# Maximum atomic spin moment, mean nearest-neighbour distance and formation energy computed for crystals of space group P4/mmm that contain nickel

The maximum atomic spin moment, mean nearest-neighbour distance and formation energy of 6 crystals of space group P4/mmm that contain nickel are given in the table. All of them were obtained from calculations with vdW-DF-cx in SIESTA.

| crystal | max. spin moment of an atom (μB) | mean nearest-neighbour distance (Å) | formation energy (eV/atom) |
|---|---|---|---|
| NiPt | 0.713 | 2.615 | -0.08 |
| Fe6NiPt | 2.759 | 2.482 | 0.00 |
| FeNi | 2.554 | 2.477 | -0.06 |
| Co6NiPt | 1.682 | 2.465 | 0.00 |
| Co3Ni | 1.601 | 2.449 | 0.01 |
| Fe3Ni2 | 2.502 | 2.443 | -0.02 |

If you sort the crystals by formation energy, the maximum atomic spin moment jumps around without any clear trend. Among the 3 crystals that contain iron, the maximum atomic spin moment averages 2.605 μB, while the other crystals average 1.332 μB.